### A comparison of entropy at 298 K and lattice parameter c across crystals of space group C2/m that contain oxygen

The table below collects the entropy at 298 K and lattice parameter c of 16 crystals of space group C2/m that contain oxygen, all of which were calculated with PBEsol in VASP.

| crystal | entropy at 298 K (J/(K·mol of atoms)) | c (Å) |
|---|---|---|
| La4SeSO4 | 27.70 | 6.9836 |
| AlCu3Rh2O6 | 18.91 | 5.9138 |
| Al2GaCu3O6 | 17.91 | 5.9078 |
| Ga2InCu3O6 | 22.19 | 6.0066 |
| Sc2GaCu3O6 | 22.35 | 5.9605 |
| AlGa2Cu3O6 | 19.41 | 5.9371 |
| Ga2O3 | 17.99 | 5.8136 |
| NaLi2Rh3O6 | 17.76 | 5.1252 |
| In2Cu3RhO6 | 22.74 | 6.0156 |
| NaLi2Co3O6 | 14.16 | 5.0789 |
| YIn2Cu3O6 | 24.98 | 6.0637 |
| InCu3Rh2O6 | 21.40 | 5.9710 |
| ScGa2Cu3O6 | 21.82 | 5.9727 |
| Lu2Si2O7 | 17.99 | 4.7217 |
| Na2LiRh3O6 | 18.01 | 5.2667 |
| Y2Si2O7 | 16.99 | 4.7400 |

On the whole, crystals with a larger lattice parameter c also tend to have a higher entropy at 298 K, although the tendency is not without exceptions. NaLi2Rh3O6 runs against this tendency: its lattice parameter c of 5.1252 Å is larger than that of Lu2Si2O7 (4.7217 Å), yet its entropy at 298 K, 17.76 J/(K·mol of atoms), is lower than the 17.99 J/(K·mol of atoms) found for Lu2Si2O7. The comparison of Al2GaCu3O6 with Na2LiRh3O6 gives a further exception. Here the larger lattice parameter c belongs to Al2GaCu3O6 (5.9078 Å, against 5.2667 Å for Na2LiRh3O6), while the entropy at 298 K of Al2GaCu3O6, at 17.91 J/(K·mol of atoms), is lower than the 18.01 J/(K·mol of atoms) found for Na2LiRh3O6. Within this set, La4SeSO4 has the highest entropy at 298 K, at 27.70 J/(K·mol of atoms), whereas NaLi2Co3O6 has the lowest entropy at 298 K, at 14.16 J/(K·mol of atoms).